## Crystals that contain carbon: volume per atom and Fermi velocity

The volume per atom and Fermi velocity of 11 crystals that contain carbon were computed at the PBEsol level with VASP. The table below collects the results.

```
crystal  structure  volume per atom (Å³)  mean Fermi velocity (×10⁵ m/s)
SiSn2C        Pmm2                  20.1                             7.1
Hf2C     CdI2 type                  16.0                             3.3
TaW2C         R-3m                  13.9                             3.9
TiNbGeC        R3m                  13.7                             4.3
Ti2AlC        R-3m                  13.7                             4.0
NbMoSiC       Pmm2                  13.3                             4.0
ScZrC2        R-3m                  12.6                             5.7
HfMoC2       P-3m1                  11.6                             3.3
ZrCrCN         R3m                  10.4                             3.0
TiMoC2        R-3m                  10.0                             5.4
HfC2        P6/mmm                   9.3                             9.0
```

No clear relation between volume per atom and Fermi velocity was seen in this table. Of all entries, the Fermi velocity of HfC2 was highest (9.0 ×10⁵ m/s), and that of ZrCrCN was lowest (3.0 ×10⁵ m/s).